This table gives calculated values of the shear modulus and Poisson's ratio for 14 crystals that contain cobalt. All calculations were carried out with PET-OMat-S in UPET 0.3.1.

```json
[
  {"crystal": "Co5Os", "structure": "R32", "shear modulus (GPa)": 116.6, "Poisson's ratio": 0.21},
  {"crystal": "Co2NiIr", "structure": "P-6m2", "shear modulus (GPa)": 104.4, "Poisson's ratio": 0.28},
  {"crystal": "Mn5Fe4Co6Ni", "structure": "Fmmm", "shear modulus (GPa)": 103.5, "Poisson's ratio": 0.20},
  {"crystal": "CoNi6", "structure": "C2/m", "shear modulus (GPa)": 96.7, "Poisson's ratio": 0.29},
  {"crystal": "Hf3Co3SiGe2", "structure": "P-62m", "shear modulus (GPa)": 81.0, "Poisson's ratio": 0.29},
  {"crystal": "MnCo2Ni4Pd", "structure": "Pmm2", "shear modulus (GPa)": 80.0, "Poisson's ratio": 0.29},
  {"crystal": "CoWSi2", "structure": "P4/mmm", "shear modulus (GPa)": 74.9, "Poisson's ratio": 0.34},
  {"crystal": "FeCoNi", "structure": "Pmm2", "shear modulus (GPa)": 65.7, "Poisson's ratio": 0.28},
  {"crystal": "Hf3VCo4", "structure": "Im-3m", "shear modulus (GPa)": 61.3, "Poisson's ratio": 0.32},
  {"crystal": "V3Co3Si2GeSn", "structure": "Pm", "shear modulus (GPa)": 58.4, "Poisson's ratio": 0.31},
  {"crystal": "Co4Ag", "structure": "C2", "shear modulus (GPa)": 43.4, "Poisson's ratio": 0.37},
  {"crystal": "CrGaFeCo", "structure": "F-43m", "shear modulus (GPa)": 33.2, "Poisson's ratio": 0.38},
  {"crystal": "ZrCo2SnH6", "structure": "Amm2", "shear modulus (GPa)": 30.0, "Poisson's ratio": 0.35},
  {"crystal": "Cd3CoSe4", "structure": "Amm2", "shear modulus (GPa)": 17.5, "Poisson's ratio": 0.33}
]
```

At the top of the range for Poisson's ratio is CrGaFeCo, with 0.38. At the bottom is Mn5Fe4Co6Ni, with 0.20. On the whole, the Poisson's ratio is lower where the shear modulus is higher. The trend does not hold everywhere. Compare CoWSi2 and V3Co3Si2GeSn, with a shear modulus of 74.9 GPa and 58.4 GPa respectively. Although CoWSi2 has the higher shear modulus, its Poisson's ratio of 0.34 is higher than the 0.31 found for V3Co3Si2GeSn. The same is true of Co4Ag and Cd3CoSe4. With a shear modulus of 43.4 GPa, Co4Ag sits above Cd3CoSe4 at 17.5 GPa, yet the Poisson's ratio of Co4Ag (0.37) is higher than that of Cd3CoSe4 (0.33). A similar shear modulus does not imply a similar Poisson's ratio. For Co2NiIr and Mn5Fe4Co6Ni the shear moduli are 104.4 GPa and 103.5 GPa, whereas the Poisson's ratios are 0.28 and 0.20.